Computed band gap, density and lattice parameter a across crystals with the antifluorite structure

The table lists the band gap, density and lattice parameter a of 11 crystals with the antifluorite structure. All values were calculated with PBE+D3(BJ) in GPAW.

| crystal | band gap (eV) | density (g/cm³) | a (Å) |
|---|---|---|---|
| Be2C | 1.172 | 2.517 | 4.296 |
| Li2O | 5.019 | 2.064 | 4.582 |
| Zn2C | 0.000 | 6.968 | 5.144 |
| Mg2C | 0.743 | 2.583 | 5.382 |
| Na2O | 2.134 | 2.489 | 5.489 |
| Al2Cu | 0.000 | 4.179 | 5.716 |
| Cd2C | 0.000 | 8.073 | 5.798 |
| Li2Se | 2.917 | 3.035 | 5.879 |
| Al2Au | 0.000 | 7.716 | 6.000 |
| Na2S | 2.667 | 1.945 | 6.435 |
| Mg2Pb | 0.000 | 5.450 | 6.781 |

In most cases, where the band gap is larger, the density is lower. Not all pairs follow the trend. Li2Se has a larger band gap than Be2C (2.917 eV vs. 1.172 eV). Its density is higher, though: 3.035 g/cm³ vs. 2.517 g/cm³.